Here are the minimum direct gap and ionisation energy I got for 12 films with (010) faces that contain oxygen. All values were calculated in GPAW with PBE0@PBE. The structures were not relaxed in these runs, as that had already been done with PBE.

| crystal | crystal structure | film | minimum direct gap (eV) | ionisation energy (eV) |
|---|---|---|---|---|
| GeSnO4(010) | P2_1/c | 5.0 Å | 3.43 | 9.3 |
| YTaO4(010) | P2/c | 5.5 Å | 7.32 | 9.3 |
| TaAlO4(010) | Pbcn | 17.1 Å | 5.89 | 8.6 |
| SiO2(010) | Cc | 8.8 Å | 4.34 | 8.4 |
| MgBe3O4(010) | Cm | 5.7 Å | 6.49 | 7.8 |
| Zn2CdO3(010) | Imm2 | 20.4 Å | 2.29 | 7.8 |
| Si2N2O(010) | Cmc2_1 | 5.5 Å | 4.90 | 7.7 |
| Ta2O5(010) | Pmmn | 19.7 Å | 4.55 | 7.2 |
| Mg2ZnO3(010) | Immm | 4.3 Å | 4.66 | 6.8 |
| Sr2HfO4(010) | Pbam | 5.2 Å | 4.94 | 5.7 |
| ZrO2(010) | P2_1/c | 5.2 Å | 4.42 | 5.4 |
| HfO2(010) | P2_1/c | 10.4 Å | 4.05 | 5.3 |

Of all the crystals in the table, YTaO4(010) came out with the largest minimum direct gap, 7.32 eV, while Zn2CdO3(010) came out with the smallest minimum direct gap, 2.29 eV. Plotting the minimum direct gap against the ionisation energy for these crystals gave no clear pattern. With almost equal ionisation energy, 7.8 eV for Zn2CdO3(010) and 7.7 eV for Si2N2O(010), the two still differed clearly in minimum direct gap, 2.29 eV against 4.90 eV.